The following table gives the distance to the site's neighbours and change in volume per atom of 7 point defects in crystals that contain oxygen. Every value in it was calculated with PBEsol in GPAW.

```json
[
  {"crystal": "Ti2SnPbO6", "crystal structure": "P4mm", "defect": "16.7% F", "mean distance to neighbours (Å)": 1.9894, "change in volume (%)": -1.5},
  {"crystal": "Cu2O", "crystal structure": "Pn-3m", "defect": "12.5% N", "mean distance to neighbours (Å)": 1.7996, "change in volume (%)": -0.5},
  {"crystal": "AlInCO", "crystal structure": "P3m1", "defect": "Sn-doped, cell of 36 atoms", "mean distance to neighbours (Å)": 2.0985, "change in volume (%)": 0.2},
  {"crystal": "InCuO2", "crystal structure": "P6_3/mmc", "defect": "12.5% Sn, −3.6% biaxial strain in the (0001) plane", "mean distance to neighbours (Å)": 2.0945, "change in volume (%)": 0.6},
  {"crystal": "MgIn4CdO8", "crystal structure": "F-43m", "defect": "12.5% H", "mean distance to neighbours (Å)": 2.2484, "change in volume (%)": 1.8},
  {"crystal": "Sc2O3", "crystal structure": "R-3c", "defect": "25% Sn", "mean distance to neighbours (Å)": 2.2521, "change in volume (%)": 4.5},
  {"crystal": "In2O3", "crystal structure": "R-3c", "defect": "25% Ce", "mean distance to neighbours (Å)": 2.3565, "change in volume (%)": 7.3}
]
```

Where the change in volume per atom is larger, the distance to the site's neighbours is mostly larger as well. Compare Cu2O with 12.5% N and Ti2SnPbO6 with 16.7% F. The change in volume per atom is -0.5 % for Cu2O with 12.5% N and -1.5 % for Ti2SnPbO6 with 16.7% F, the distance to the site's neighbours 1.7996 Å and 1.9894 Å. Here the crystal with the larger change in volume per atom has the smaller distance to the site's neighbours, contrary to the trend. Among the 4 crystals that contain indium, the distance to the site's neighbours averages 2.1995 Å. Among the others it averages 2.0137 Å. If we sort the table by distance to the site's neighbours, Cu2O with 12.5% N comes at one end with 1.7996 Å and In2O3 with 25% Ce at the other with 2.3565 Å.